I calculated the distance to the site's neighbours, change in volume per atom and density of states near the Fermi level of 12 scandium-doped crystals with r2SCAN, using VASP, and collected the results in the table below.

| crystal | crystal structure | defect | mean distance to neighbours (Å) | change in volume (%) | DOS within 0.4 eV of the Fermi level (states/eV per atom) |
|---|---|---|---|---|---|
| TaC | rock salt | Sc-doped, cell of 54 atoms | 2.27 | 0.27 | 0.280 |
| TaRu | R-3m | Sc-doped, cell of 32 atoms | 2.90 | 0.55 | 0.870 |
| YC2 | I4/mmm | Sc-doped, cell of 24 atoms | 2.56 | -2.00 | 0.260 |
| NbC | rock salt | Sc-doped, cell of 32 atoms | 2.27 | 0.41 | 0.350 |
| YIr2 | cubic Laves | Sc-doped, cell of 24 atoms | 3.13 | -0.82 | 0.730 |
| TiTa2WSi4 | Pmm2 | Sc-doped, cell of 32 atoms | 2.83 | 0.33 | 0.427 |
| Ti3WSi4 | Pmm2 | Sc-doped, cell of 32 atoms | 2.84 | 1.29 | 0.520 |
| Nb3Ga2 | P4/mbm | Sc-doped, cell of 30 atoms | 2.73 | 0.82 | 0.462 |
| HfB2 | P6/mmm | Sc-doped, cell of 24 atoms | 2.51 | 0.14 | 0.092 |
| ZrHfN2 | P-6m2 | Sc-doped, cell of 36 atoms | 2.29 | -0.28 | 0.239 |
| Ti | hcp | Sc-doped, cell of 36 atoms | 2.95 | 0.91 | 1.121 |
| TiNbAlC | P-3m1 | Sc-doped, cell of 32 atoms | 2.24 | 0.99 | 0.332 |

I see a tendency for crystals with a higher density of states near the Fermi level to have a larger distance to the site's neighbours too, with some exceptions. Against this tendency, the distance to the site's neighbours of Sc-doped TiNbAlC (2.24 Å) is smaller than that of Sc-doped HfB2 (2.51 Å), although Sc-doped TiNbAlC has a higher density of states near the Fermi level (0.332 states/eV per atom against 0.092 states/eV per atom). Sc-doped NbC is a further exception when compared with Sc-doped YC2. Its density of states near the Fermi level of 0.350 states/eV per atom is higher than the 0.260 states/eV per atom of Sc-doped YC2, and still its distance to the site's neighbours of 2.27 Å is smaller than the 2.56 Å of Sc-doped YC2. Of the crystals in the table, 4 contain carbon. Their mean distance to the site's neighbours is 2.33 Å, while the others average 2.77 Å. The distance to the site's neighbours ranges from 2.24 Å for Sc-doped TiNbAlC up to 3.13 Å for Sc-doped YIr2.